# Calculated defect formation energy and density of states near the Fermi level of point defects in crystals that contain selenium

For 9 point defects in crystals that contain selenium we give the defect formation energy and density of states near the Fermi level. All values were computed with PBE using CP2K 2026.2.

\begin{tabular}{lrrrr}
\hline
crystal & crystal structure & defect & defect formation energy (eV) & DOS within 0.4 eV of the Fermi level (states/eV per atom) \\
\hline
Hf6Ta2TeSe14S & – & Hf vacancy (site 4 of 4), sheet, cell of 23 atoms & 5.1 & 0.293 \\
TaMoSe4 & – & Ta vacancy, sheet, cell of 35 atoms & 5.2 & 0.398 \\
GeSb2Te3Se & R3m & Sb interstitial, cell of 29 atoms & 1.5 & 0.437 \\
CdPd5Se & P4/mmm & Se-on-Cd antisite, cell of 28 atoms & 1.6 & 0.503 \\
LaSe & rock salt & La interstitial, cell of 33 atoms & 5.5 & 0.545 \\
PdSe2 & Pa-3 & Pd vacancy, cell of 23 atoms & 0.7 & 0.575 \\
NiAsSe & P2\_13 & Ni-on-As antisite, cell of 24 atoms & 1.6 & 0.601 \\
TiSe & Pnma & Se interstitial, cell of 33 atoms & 6.2 & 0.662 \\
Ti5TlSe8 & C2/m & Tl interstitial, cell of 29 atoms & 2.0 & 0.667 \\
\hline
\end{tabular}

The Se interstitial in TiSe has the highest defect formation energy in the table (6.2 eV) and the Pd vacancy in PdSe2 the lowest (0.7 eV). Across this table, the defect formation energy gives no clear guide to the density of states near the Fermi level.

The defects carry no charge, and the atoms added or removed are exchanged with the pure elements.